**Computed density and mean nearest-neighbour distance of crystals that contain zirconium**

The density and mean nearest-neighbour distance given here for 9 crystals that contain zirconium were obtained by calculation, using MS0 as implemented in VASP 6.6.1. The mean atomic mass depends only on the formula and is listed for reference, not as a calculated result.

\begin{tabular}{lrrr}
\hline
crystal & density (g/cm³) & mean nearest-neighbour distance (Å) & mean atomic mass (u) \\
\hline
ZrPbPI (R3m) & 6.242 & 2.80 & 114.07 \\
BaZrPI (R3m) & 5.423 & 2.88 & 96.61 \\
SrZrPI (R3m) & 5.031 & 2.85 & 84.18 \\
CaZrPI (R3m) & 4.640 & 2.80 & 72.29 \\
ZrTiGe (P4/nmm) & 6.415 & 2.64 & 70.57 \\
Ba2ZrPbO6 (Fm-3m) & 7.224 & 2.28 & 66.91 \\
Zr2GaC (P6\_3/mmc) & 6.482 & 2.47 & 66.05 \\
ZrS (wurtzite) & 4.695 & 2.49 & 61.64 \\
YZrN2 (R-3m) & 6.578 & 2.33 & 52.04 \\
\hline
\end{tabular}

The largest mean nearest-neighbour distance in the table belongs to BaZrPI, at 2.88 Å. The smallest belongs to Ba2ZrPbO6, at 2.28 Å. The mean atomic mass and the mean nearest-neighbour distance tend to go together in this table: a higher mean atomic mass usually comes with a larger mean nearest-neighbour distance. Not every pair follows the trend. Ba2ZrPbO6, whose mean atomic mass is higher than that of ZrS (66.91 u versus 61.64 u), has a mean nearest-neighbour distance of 2.28 Å, which is smaller than the 2.49 Å found for ZrS. The series CaZrPI 2.80 Å, SrZrPI 2.85 Å, BaZrPI 2.88 Å replaces one element by the next heavier member of its group each time. The mean nearest-neighbour distance increases at each step.